### Calculated formation energy and volume per atom of crystals that contain nitrogen

Below are 11 crystals that contain nitrogen. Their formation energy and volume per atom come from MACE-MPA-0 calculations run in MACE 0.3.16.

```
crystal      structure  formation energy (eV/atom)  volume per atom (Å³)
NaAu2N          P4/mmm                        0.29                 22.04
ScVNi3N5          Amm2                        0.00                 14.02
Ga5InAs2N8       P-42m                        0.00                 13.44
MoN           wurtzite                       -0.21                 12.02
YSc3In2P2N4       C2/m                       -0.91                 15.09
Ti4CN             C2/m                       -0.99                 13.08
Sc4AlBN6          P3m1                       -1.30                 12.60
HfVN2            P-6m2                       -1.33                 10.17
Zr2AlN3         I4/mmm                       -1.39                 11.36
ZrTiNbN3          Imm2                       -1.47                 10.99
Sr2H3NO6         P-62m                       -1.73                 11.83
```

Sorting by volume per atom roughly sorts by formation energy as well, in the same direction. Sr2H3NO6 and HfVN2 go the other way. Although the volume per atom of Sr2H3NO6 is larger (11.83 Å³ versus 10.17 Å³), its formation energy of -1.73 eV/atom is lower than the -1.33 eV/atom found for HfVN2.

Of the crystals in the table, NaAu2N has the highest formation energy, 0.29 eV/atom, and Sr2H3NO6 the lowest, -1.73 eV/atom. A similar volume per atom does not mean a similar formation energy: MoN and Sr2H3NO6 have volumes per atom of 12.02 Å³ and 11.83 Å³ but formation energies of -0.21 eV/atom and -1.73 eV/atom.